### Point defects in crystals that contain phosphorus: maximum shift of a host atom, outward shift of the neighbours and maximum gap near the Fermi level

Each row holds one of 8 point defects in crystals that contain phosphorus, together with its maximum shift of a host atom, outward shift of the neighbours and maximum gap near the Fermi level. The values come from r2SCAN calculations run in VASP 6.6.1.

| crystal | crystal structure | defect | max. shift of a host atom (Å) | mean outward shift of neighbours (Å) | max. gap near the Fermi level (eV) |
|---|---|---|---|---|---|
| Al4Sb2AsP | R3m | Sb-on-P antisite, cell of 32 atoms | 0.256 | 0.18 | 0.69 |
| CaLiP | P-62m | Li vacancy, cell of 26 atoms | 0.152 | -0.01 | 1.79 |
| K4ZnAsP | R3m | P-on-As antisite, cell of 28 atoms | 0.071 | -0.07 | 1.23 |
| BP | zinc blende | B-on-P antisite, cell of 54 atoms | 0.124 | -0.12 | 1.22 |
| Al2AsP | Cm | P vacancy (site 1 of 3), cell of 35 atoms | 0.410 | -0.16 | 1.30 |
| LaYP2O8 | I-4m2 | P vacancy (site 2 of 2), cell of 35 atoms | 0.399 | -0.16 | 2.66 |
| Al2PN | R3m | P-on-Al antisite (4-fold site), cell of 28 atoms | 0.204 | -0.20 | 0.26 |
| GaBP2 | R3m | B vacancy, cell of 27 atoms | 1.826 | -0.32 | 0.94 |

Of all entries, the P vacancy in LaYP2O8 has the largest maximum gap near the Fermi level (2.66 eV) and the P-on-Al antisite in Al2PN the smallest (0.26 eV). As far as this table goes, maximum gap near the Fermi level does not follow outward shift of the neighbours in any clear way. The 3 crystals that contain aluminium have a mean maximum gap near the Fermi level of 0.75 eV. For the others, the mean is 1.57 eV.